## Overview of volume per atom and density of states near the Fermi level in crystals of space group P4/mmm

This table lists the volume per atom and density of states near the Fermi level of 8 crystals of space group P4/mmm, as calculated with PBE in GPAW. The column for mean atomic mass is derived from the formula alone.

| crystal | volume per atom (Å³) | DOS within 0.2 eV of the Fermi level (states/eV per atom) | mean atomic mass (u) |
|---|---|---|---|
| ZnAg | 16.0 | 0.2 | 86.62 |
| Mg2ZnPd | 17.0 | 0.3 | 55.10 |
| NbWSi4 | 14.2 | 0.2 | 64.85 |
| ZnGa2 | 18.3 | 0.3 | 68.28 |
| InBi | 30.3 | 0.6 | 161.90 |
| CuPbH4 | 10.1 | 0.2 | 45.80 |
| Al5Mo3 | 15.3 | 0.7 | 52.84 |
| Zn2NiHg | 15.8 | 0.4 | 97.51 |

The largest volume per atom in the table belongs to InBi (30.3 Å³), the smallest to CuPbH4 (10.1 Å³). Where the volume per atom is larger, the mean atomic mass tends to be higher too. Compared with Zn2NiHg, Mg2ZnPd has the larger volume per atom (17.0 Å³ against 15.8 Å³), yet its mean atomic mass, at 55.10 u against 97.51 u, is lower.